Calculated values of the maximum gap near the Fermi level and maximum shift of a host atom are presented for 7 point defects in crystals that contain silver. The calculations were carried out with the unnamed code at the r2SCAN level.

| crystal | crystal structure | defect | max. gap near the Fermi level (eV) | max. shift of a host atom (Å) |
|---|---|---|---|---|
| CuAgBr2 | P-4m2 | Br vacancy, cell of 31 atoms | 1.8 | 1.29 |
| AgBiAsI | R3m | I-on-Bi antisite, cell of 28 atoms | 0.4 | 0.90 |
| ZnGaAgSe3 | Cm | Ga-on-Ag antisite, cell of 36 atoms | 0.9 | 0.33 |
| Ag2ReTcO8 | I-4 | Ag vacancy (site 1 of 2), cell of 23 atoms | 2.1 | 0.29 |
| CdAg2GeTe4 | I-4 | Cd-on-Ge antisite, cell of 32 atoms | 0.6 | 0.21 |
| NaLiAg2Cl4 | Pmm2 | Ag-on-Li antisite, cell of 32 atoms | 2.2 | 0.11 |
| AgAuO | Cmme | Ag-on-Au antisite, cell of 24 atoms | 0.7 | 0.05 |

No clear relationship between the maximum gap near the Fermi level and the maximum shift of a host atom emerges from this table. Values of the maximum shift of a host atom range from 0.05 Å for the Ag-on-Au antisite in AgAuO to 1.29 Å for the Br vacancy in CuAgBr2.